## Poisson's ratio, band gap, volume per atom and density: calculated values for crystals that contain oxygen

For 10 crystals that contain oxygen, the Poisson's ratio, band gap, volume per atom and density were calculated with PBEsol+U in SIESTA. The results are listed in the table below.

```
crystal,Poisson's ratio,band gap (eV),volume per atom (Å³),density (g/cm³)
NiO (R-3m),0.2798,3.09,9.079,6.831
NiO (rock salt),0.2918,1.51,9.161,6.769
MgO (rock salt),0.1622,4.41,9.528,3.512
ZnO (rock salt),0.3280,1.04,9.648,7.003
GaInCu2O4 (P-3m1),0.3851,0.51,12.521,6.227
ZrGeO4 (I-4m2),0.3684,2.73,12.704,4.964
GaIn2Cu3O6 (P-3m1),0.3822,0.41,12.964,6.255
BaSrZrTiO6 (F-43m),0.2430,2.53,13.362,5.717
ScIn2Cu3O6 (P-3m1),0.3792,0.57,13.473,5.764
TaSbO5 (Amm2),0.3604,0.74,14.110,6.434
```

Of the crystals listed, GaInCu2O4 has the highest Poisson's ratio, 0.3851, and MgO has the lowest, 0.1622. Sorted by band gap, the crystals fall roughly into the reverse order by Poisson's ratio. A larger band gap usually comes with a lower Poisson's ratio. ZrGeO4 and NiO (rock salt) run against this tendency. Although the band gap of ZrGeO4 is larger, 2.73 eV as against 1.51 eV, its Poisson's ratio (0.3684) is higher than that of NiO (rock salt) (0.2918).